### Calculated density of states near the Fermi level and work function for films with (110) faces that contain nitrogen

For 6 films with (110) faces that contain nitrogen, the density of states near the Fermi level and work function were calculated with PBEsol using SIESTA, and the results are collected in the table below. The crystal structures had been relaxed with r2SCAN before these calculations were carried out.

| crystal | crystal structure | film | DOS within 0.2 eV of the Fermi level (states/eV per atom) | work function (eV) |
|---|---|---|---|---|
| TaNb2CN2(110) | I4mm | 6.6 Å | 0.5 | 3.1 |
| ZrTi2CN2(110) | I4mm | 8.7 Å | 0.3 | 2.8 |
| ZrTiCN(110) | P4/mmm | 6.7 Å | 0.3 | 3.0 |
| TaMoN(110) | P4/nmm | 10.8 Å | 0.4 | 3.6 |
| ZrHf2CN2(110) | I4mm | 6.8 Å | 0.2 | 2.6 |
| Ti2N(110) | rutile | 3.5 Å | 0.8 | 3.2 |

If the crystals are compared in pairs, the one with the larger work function usually also has the higher density of states near the Fermi level. The trend does not hold everywhere. Compare TaMoN(110) and TaNb2CN2(110), with a work function of 3.6 eV and 3.1 eV respectively. Although TaMoN(110) has the larger work function, its density of states near the Fermi level of 0.4 states/eV per atom is lower than the 0.5 states/eV per atom found for TaNb2CN2(110).